# Crystals that contain selenium: density and band gap

The table lists the density and band gap of 10 crystals that contain selenium, calculated with r2SCAN in the unnamed code. The mean atomic mass in the table is taken from the chemical formula, not from the calculations.

<table>
<tr><th>crystal</th><th>mean atomic mass (u)</th><th>density (g/cm³)</th><th>band gap (eV)</th></tr>
<tr><td>SnPb3Se4 (C2/m)</td><td>132</td><td>7.6</td><td>0.344</td></tr>
<tr><td>CdPbSe2 (P4/mmm)</td><td>119</td><td>7.5</td><td>0.000</td></tr>
<tr><td>In2Se3 (I4_1md)</td><td>93</td><td>4.5</td><td>1.809</td></tr>
<tr><td>Sn3PbSeS3 (Imma)</td><td>92</td><td>6.0</td><td>0.000</td></tr>
<tr><td>AlInSe2 (Pmmn)</td><td>75</td><td>5.0</td><td>0.351</td></tr>
<tr><td>NaLiSb2Se4 (Pmm2)</td><td>74</td><td>4.9</td><td>0.341</td></tr>
<tr><td>MgCu2SnSe4 (I-42m)</td><td>73</td><td>5.1</td><td>0.224</td></tr>
<tr><td>AlAgSe2 (P-4m2)</td><td>73</td><td>4.9</td><td>1.313</td></tr>
<tr><td>Ga4SeS3 (Pm)</td><td>57</td><td>4.0</td><td>2.062</td></tr>
<tr><td>Cu8SeO3 (F-43m)</td><td>53</td><td>5.8</td><td>0.972</td></tr>
</table>

As a rule, though with exceptions, the crystals with a higher density have a smaller band gap. The tendency does not hold for Cu8SeO3 and NaLiSb2Se4. Although Cu8SeO3 has the higher density, 5.8 g/cm³ compared with 4.9 g/cm³, its band gap of 0.972 eV is larger than the 0.341 eV of NaLiSb2Se4.